### Calculated density and volume per atom of crystals that contain vanadium

We calculate the density and volume per atom of 9 crystals that contain vanadium. We use PET-OMAD-S and run the calculations in UPET. The table below shows the results. Mean atomic mass is a property of the formula. It is not an output of the calculations.

```
crystal   structure  mean atomic mass (u)  density (g/cm³)  volume per atom (Å³)
VBi2SbO8        I-4                    60              7.6                 13.10
V3Mn           Cmmm                    52              7.1                 12.15
TaVSi4           P2                    57              7.1                 13.45
V2N3          P-3m1                    29              5.8                  8.24
VInC2           R3m                    47              5.8                 13.62
ZrVSi4         F222                    42              4.9                 14.40
V2Cd2O7        C2/m                    40              4.7                 13.98
LaVO4      I4_1/amd                    42              4.5                 15.46
V2O5         I4/mmm                    26              2.8                 15.22
```

- The density and the volume per atom tend to move in opposite directions. A higher density usually goes with a smaller volume per atom.
- An exception is VBi2SbO8 against V2N3. Its density is higher (7.6 g/cm³ against 5.8 g/cm³), yet its volume per atom is larger (13.10 Å³ against 8.24 Å³).
- Compare the mean atomic masses: 60 u for VBi2SbO8 and 29 u for V2N3. The heavier atoms of VBi2SbO8 more than make up for its larger volume per atom. That is why VBi2SbO8 is the denser crystal.
- V2N3 shows the smallest volume per atom, 8.24 Å³. LaVO4 shows the largest, 15.46 Å³.